This page collects calculated maximum atomic spin moment and gap between filled and empty levels for 6 point defects in crystals that contain scandium. The calculations used PBEsol in Quantum ESPRESSO.

```
crystal     crystal structure                                      defect  max. spin moment of an atom (μB)  gap between filled and empty levels (eV)
ScInSi2O7                  C2                                     14.3% N                             0.468                                       0.6
ScGaO3                   C2/m                                     8.33% N                             0.554                                       0.7
NaLaScNbO6               C2/m                  Ca-doped, cell of 40 atoms                             0.087                                       0.0
Sc3AlIn3N7                 Cm  Sc vacancy (site 2 of 3), cell of 27 atoms                             0.328                                       0.0
ScVO4                I4_1/amd                  Hf-doped, cell of 48 atoms                             0.079                                       0.0
ScAl3Ga4N8                 Pm  Al vacancy (site 3 of 3), cell of 31 atoms                             0.481                                       0.1
```

A larger gap between filled and empty levels mostly goes with a larger maximum atomic spin moment here. ScInSi2O7 with 14.3% N and the Al vacancy in ScAl3Ga4N8 go against this tendency. ScInSi2O7 with 14.3% N has the larger gap between filled and empty levels (0.6 eV against 0.1 eV), but its maximum atomic spin moment is smaller (0.468 μB against 0.481 μB).